### Mean nearest-neighbour distance and effective electron mass in a set of crystals that contain sodium

The mean nearest-neighbour distance and effective electron mass tabulated here were calculated for 9 crystals that contain sodium. The calculations used PBE+D3(BJ) and were run in CP2K.

```
crystal                    mean nearest-neighbour distance (Å)  electron mass (mₑ)
Na2Te (antifluorite)                                     3.115                 0.2
Na3Sb (P6_3/mmc)                                         3.085                 0.1
Na2Se (antifluorite)                                     2.907                 0.2
BaNa2S2 (P-3m1)                                          2.892                 0.3
Na2S (antifluorite)                                      2.804                 0.3
KNa2SbCl6 (P4/m)                                         2.771                 0.2
NaInCl4 (R-3m)                                           2.651                 0.5
NaMgF3 (cubic perovskite)                                2.125                 0.6
Na3PN2O6 (Imm2)                                          1.622                 2.4
```

The mean nearest-neighbour distance ranges from 1.622 Å for Na3PN2O6 up to 3.115 Å for Na2Te. On balance, a larger mean nearest-neighbour distance goes with a smaller effective electron mass in this set. BaNa2S2 and KNa2SbCl6 illustrate an exception: the mean nearest-neighbour distance of BaNa2S2 (2.892 Å) is larger than that of KNa2SbCl6 (2.771 Å), but the effective electron mass of BaNa2S2 (0.3 mₑ) is larger than that of KNa2SbCl6 (0.2 mₑ). Moving down the group within the series Na2S 2.804 Å, Na2Se 2.907 Å, Na2Te 3.115 Å, the mean nearest-neighbour distance goes up each time.